Computed density of states near the Fermi level and change in volume per atom for indium-doped crystals

The table covers 10 indium-doped crystals. Their density of states near the Fermi level and change in volume per atom were obtained from calculations with PBE in Quantum ESPRESSO 7.5.

| crystal | crystal structure | defect | DOS within 0.4 eV of the Fermi level (states/eV per atom) | change in volume (%) |
|---|---|---|---|---|
| SiGeSn2 | R3m | In-doped, cell of 28 atoms | 0.22 | -0.66 |
| Sb | R-3m | In-doped, cell of 32 atoms | 0.25 | -0.78 |
| ZnCu | CsCl type | In-doped, cell of 32 atoms | 0.26 | 1.99 |
| WN | P6_3/mmc | In-doped, cell of 32 atoms | 0.32 | 2.00 |
| HgPd | P4/mmm | In-doped, cell of 32 atoms | 0.33 | -0.01 |
| LiPt2Sn | P6_3/mmc | In-doped, cell of 32 atoms | 0.44 | 1.40 |
| NaLiHg | P-6m2 | In-doped, cell of 36 atoms | 0.45 | 0.83 |
| AlPt3 | Cu3Au type | In-doped, cell of 32 atoms | 0.62 | 1.31 |
| IrRu | R-3m | In-doped, cell of 32 atoms | 1.00 | 1.21 |
| Ta | bcc | In-doped, cell of 32 atoms | 1.21 | 0.47 |

Density of states near the Fermi level and change in volume per atom show no consistent trend with respect to each other here. In-doped WN has the largest change in volume per atom in the table (2.00 %), and In-doped Sb has the smallest change in volume per atom (-0.78 %).